The table lists the maximum atomic spin moment and degree of spin polarisation near the Fermi level of 8 crystals of space group P-6m2. All values were calculated with LDA (VWN) in FLEUR MaX-R8.1. Before these calculations, the geometries were relaxed with PBEsol.

```
crystal     max. spin moment of an atom (μB)  degree of spin polarisation (%)
NiAgRh6                                0.793                            16.17
InCo3NiCu3                             1.368                            63.34
ZnCo3NiCu3                             1.461                            54.07
Co3NiCu3Hg                             1.493                            58.27
Fe6NiAg                                1.531                            25.13
Co3NiCu3Ag                             1.576                            62.02
Co6NiAg                                1.701                            65.37
CoNi4Pd5                               1.925                            78.46
```

Top of the range in maximum atomic spin moment: CoNi4Pd5, 1.925 μB. Bottom: NiAgRh6, 0.793 μB. In most cases, where the degree of spin polarisation near the Fermi level is higher, the maximum atomic spin moment is larger. Not all pairs follow the trend. InCo3NiCu3 has a higher degree of spin polarisation near the Fermi level than Fe6NiAg (63.34 % vs. 25.13 %). Its maximum atomic spin moment is smaller, though: 1.368 μB vs. 1.531 μB.